## Change in volume per atom and distance to the site's neighbours of point defects in crystals that contain phosphorus

We ran PET-OMat-S+D3(BJ) calculations in UPET on 9 point defects in crystals that contain phosphorus, and what you see in the table are the resulting change in volume per atom and distance to the site's neighbours.

```
crystal	crystal structure	defect	change in volume (%)	mean distance to neighbours (Å)
Ga2In3P5	I-4m2	10% Te	4.07	2.758
GaIn3P4	R3m	6.25% Se	1.29	2.660
Ga3As2P	P3m1	Se-doped, cell of 36 atoms	1.32	2.575
Al4GaP5	I-4	20% Se	2.52	2.511
In5As4P	Cm	6.67% Zn	-1.89	2.443
Ga5As4P	R3m	Si-doped, cell of 40 atoms	0.41	2.379
AlGaAsP	Fmm2	12.5% Ni	-1.10	2.299
BaPCl	Cc	12.5% S, −3% biaxial strain in the (001) plane	-0.28	2.105
Al2GaBP4	Pm	As-doped, cell of 32 atoms	0.84	2.085
```

Among these crystals, Ga2In3P5 with 10% Te has the largest distance to the site's neighbours, 2.758 Å, while As-doped Al2GaBP4 has the smallest, 2.085 Å. A crystal with a larger change in volume per atom here usually also has a larger distance to the site's neighbours, though it isn't a strict rule.

Not every crystal fits, though. As-doped Al2GaBP4 has a change in volume per atom of 0.84 % against -1.89 % for In5As4P with 6.67% Zn, but its distance to the site's neighbours, at 2.085 Å, is smaller than the 2.443 Å of In5As4P with 6.67% Zn. Take the 3 crystals that contain indium. Their mean distance to the site's neighbours is 2.620 Å. For the remaining crystals it's 2.326 Å.